Using the unnamed code, we computed the phonon-limited resistivity at 300 K, volume per atom and elastic constant C33 of 11 crystals that contain tantalum at the PBEsol level. The results are listed in the table.

```
crystal           resistivity from phonons at 300 K (μΩ cm)  volume per atom (Å³)  C33 (GPa)
TaW2Mo (P4/mmm)                                        3.96                  16.0     486.30
Ta2Mo3 (I4/mmm)                                        5.18                  16.1     439.81
TaRhRu2 (P4/mmm)                                      10.88                  14.3     423.72
Ta3MoC2 (P3m1)                                        16.96                  13.3     511.78
HfTa3C4 (I4/mmm)                                      17.00                  11.2     715.88
Ta3VN2 (P3m1)                                         17.64                  12.5     450.41
TiTaCN (P3m1)                                         22.58                  10.2     611.99
ZrTaV2Ge2 (P4mm)                                      25.77                  15.6     351.77
Ta2N (P-31m)                                          26.70                  13.1     500.22
TaVWC2 (R3m)                                          33.36                  11.3     492.85
TaMoC2 (P-3m1)                                        37.84                  10.9     680.37
```

The volume per atom ranges from 10.2 Å³ for TiTaCN to 16.1 Å³ for Ta2Mo3. In general, the volume per atom decreases as the elastic constant C33 increases, so that a higher elastic constant C33 mostly goes with a smaller volume per atom.

This trend is not without exceptions. TaW2Mo has a higher elastic constant C33 than TaRhRu2 (486.30 GPa against 423.72 GPa), yet its volume per atom is larger (16.0 Å³ against 14.3 Å³). A further exception concerns Ta2Mo3 and ZrTaV2Ge2: Ta2Mo3 has the higher elastic constant C33 (439.81 GPa against 351.77 GPa), yet its volume per atom of 16.1 Å³ is larger than the 15.6 Å³ found for ZrTaV2Ge2. The mean volume per atom is 11.4 Å³ among the 5 crystals that contain carbon and 14.6 Å³ among the remaining ones. Although the elastic constant C33 is almost identical for TaW2Mo (486.30 GPa) and TaVWC2 (492.85 GPa), the volume per atom differs markedly, at 16.0 Å³ and 11.3 Å³, respectively.

These results do not indicate whether each crystal can be prepared, and some of the structures exist only on paper.